The maximum atomic spin moment and density of states near the Fermi level of 9 crystals that contain boron were calculated with WC, using SIESTA, and are given in the table. Before these runs, each structure was relaxed with PBEsol.

```json
[
  {"crystal": "MnCrB8", "structure": "P2/m", "max. spin moment of an atom (μB)": 0.5, "DOS within 0.2 eV of the Fermi level (states/eV per atom)": 0.22},
  {"crystal": "MnWB8", "structure": "P2/m", "max. spin moment of an atom (μB)": 0.6, "DOS within 0.2 eV of the Fermi level (states/eV per atom)": 0.15},
  {"crystal": "FeCo2NiB2", "structure": "Fmm2", "max. spin moment of an atom (μB)": 2.0, "DOS within 0.2 eV of the Fermi level (states/eV per atom)": 1.00},
  {"crystal": "Fe2CoNiB2", "structure": "Cm", "max. spin moment of an atom (μB)": 2.1, "DOS within 0.2 eV of the Fermi level (states/eV per atom)": 0.88},
  {"crystal": "Fe2MoB4", "structure": "Immm", "max. spin moment of an atom (μB)": 0.8, "DOS within 0.2 eV of the Fermi level (states/eV per atom)": 0.52},
  {"crystal": "Fe2CoPtB2", "structure": "Cm", "max. spin moment of an atom (μB)": 2.3, "DOS within 0.2 eV of the Fermi level (states/eV per atom)": 0.80},
  {"crystal": "Fe2CoPdB2", "structure": "Cm", "max. spin moment of an atom (μB)": 2.3, "DOS within 0.2 eV of the Fermi level (states/eV per atom)": 0.79},
  {"crystal": "MnMoB8", "structure": "P2/m", "max. spin moment of an atom (μB)": 0.6, "DOS within 0.2 eV of the Fermi level (states/eV per atom)": 0.15},
  {"crystal": "MnFeB8", "structure": "P2/m", "max. spin moment of an atom (μB)": 0.6, "DOS within 0.2 eV of the Fermi level (states/eV per atom)": 0.20}
]
```

- Maximum atomic spin moment tends to be larger where density of states near the Fermi level is higher.
- One exception: the density of states near the Fermi level of FeCo2NiB2 is higher than that of Fe2CoPdB2, 1.00 states/eV per atom against 0.79 states/eV per atom, yet its maximum atomic spin moment, 2.0 μB, is smaller than 2.3 μB.
- Mean maximum atomic spin moment: 2.2 μB for the 4 crystals that contain cobalt, 0.6 μB for the others.